I ran LDA calculations in VASP 6.6.1 for 6 films with (001) faces that contain nitrogen and collected their mean nearest-neighbour distance and density of states near the Fermi level in the table below.

| crystal | crystal structure | film | mean nearest-neighbour distance (Å) | DOS within 0.2 eV of the Fermi level (states/eV per atom) |
|---|---|---|---|---|
| TaNb2CN2(001) | Immm | 14.0 Å | 2.14 | 0.45 |
| Ti2NbN3(001) | I4/mmm | 12.8 Å | 2.06 | 0.48 |
| HfN(001) | rock salt | 11.3 Å | 2.19 | 0.31 |
| ThN(001) | rock salt | 12.8 Å | 2.48 | 0.43 |
| TiN(001) | rock salt | 14.6 Å | 2.05 | 0.45 |
| GdN(001) | – | 12 Å, Gd at the surface | 2.35 | 0.03 |

Sorting by mean nearest-neighbour distance roughly reverses the order by density of states near the Fermi level, since larger mean nearest-neighbour distances tend to come with lower densities of states near the Fermi level. I note Ti2NbN3(001) against TiN(001) as an exception: the mean nearest-neighbour distance is 2.06 Å vs. 2.05 Å, so the mean nearest-neighbour distance of Ti2NbN3(001) is larger, while its density of states near the Fermi level, 0.48 states/eV per atom, is higher than the 0.45 states/eV per atom I get for TiN(001). The density of states near the Fermi level ranges from 0.03 states/eV per atom for GdN(001) to 0.48 states/eV per atom for Ti2NbN3(001).